# Results for crystals that contain oxygen: formation energy and mean nearest-neighbour distance

What follows is a table of 19 crystals that contain oxygen together with their formation energy and mean nearest-neighbour distance, each value calculated with PBEsol in VASP.

```
crystal               formation energy (eV/atom)  mean nearest-neighbour distance (Å)
La3YO6 (Cm)                              -3.5369                                 2.33
InAgSO (P3m1)                            -0.5341                                 2.29
Zr7Pb2O16 (R-3)                          -3.1669                                 2.13
TiSn2N2O (I4/mmm)                        -0.7587                                 2.12
Sc2TiN2O2 (P-6m2)                        -2.2794                                 2.06
ScInO3 (R-3c)                            -2.5129                                 2.05
AlBiO3 (I4/mcm)                          -2.1854                                 2.01
WMo3O8 (R-3)                             -1.7478                                 2.01
Ta2CuO6 (P4_2/mnm)                       -2.3572                                 1.99
Zn2GaInO5 (P6_3/mmc)                     -1.6820                                 1.98
CaMgTi2O6 (Imm2)                         -3.1095                                 1.97
TiAl2PbO6 (I-42m)                        -2.4806                                 1.97
WTeO6 (R-3)                              -1.5571                                 1.91
TaVCdO6 (P-1)                            -2.3365                                 1.84
ZrSiO4 (I-4m2)                           -2.9833                                 1.83
NaVO3 (C2/c)                             -2.3555                                 1.82
Fe2SiO4 (spinel)                         -1.7750                                 1.78
MgZnSi2O6 (I222)                         -2.5858                                 1.69
GaPbBO4 (Pnma)                           -1.9840                                 1.67
```

Looking at the formation energy column, InAgSO stands at the top with -0.5341 eV/atom, whereas La3YO6, at -3.5369 eV/atom, has the lowest formation energy of the table. Sorting the table by mean nearest-neighbour distance does not bring the formation energy into any recognisable order. If the crystals that contain indium are taken separately, their 3 values of formation energy average -1.5763 eV/atom, whereas the others average -2.3250 eV/atom.